For 14 crystals that contain silver, the density and mean nearest-neighbour distance were calculated with PBE using VASP 6.6.1. The results are tabulated below. The mean atomic mass column followed directly from each formula and was not calculated.

| crystal | structure | mean atomic mass (u) | density (g/cm³) | mean nearest-neighbour distance (Å) |
|---|---|---|---|---|
| AgOsS3 | R3c | 78.86 | 7.2 | 2.35 |
| LiAg3Br2Cl2 | P4mm | 70.16 | 5.1 | 2.69 |
| Hf3Ag | Cu3Au type | 160.84 | 12.8 | 3.09 |
| LaAgAu | P-6m2 | 147.92 | 9.9 | 2.96 |
| Ag2BrF | Pmmn | 78.66 | 6.5 | 2.55 |
| SrLaAgTeO6 | F-43m | 55.80 | 6.3 | 2.18 |
| CuAg3Cl4 | P-43m | 66.12 | 4.3 | 2.45 |
| CdCuAg | Cmcm | 94.61 | 9.0 | 2.71 |
| YAg2P2 | I4/mmm | 73.32 | 6.5 | 2.63 |
| LiAgH2 | Pmn2_1 | 29.21 | 4.6 | 1.86 |
| Lu2AgGe2 | P4/mbm | 120.61 | 9.7 | 2.72 |
| In6Ni5Ag | Pmmm | 90.85 | 8.1 | 2.65 |
| AgAsS | Pnma | 71.62 | 4.9 | 2.35 |
| Cd3Ag3Sn2 | Pmm2 | 112.28 | 8.4 | 2.98 |

Across the table, the density ranged from 4.3 g/cm³ for CuAg3Cl4 to 12.8 g/cm³ for Hf3Ag. Where the mean atomic mass was higher, the density was usually higher too. Against this, AgAsS had a higher mean atomic mass than SrLaAgTeO6 (71.62 u and 55.80 u), while its density was lower (4.9 g/cm³ and 6.3 g/cm³). AgAsS came out less dense than SrLaAgTeO6 while having heavier atoms. Each atom occupied 24.20 Å³ in AgAsS against 14.63 Å³ in SrLaAgTeO6, and with density given by mean atomic mass over volume per atom, that accounted for the result.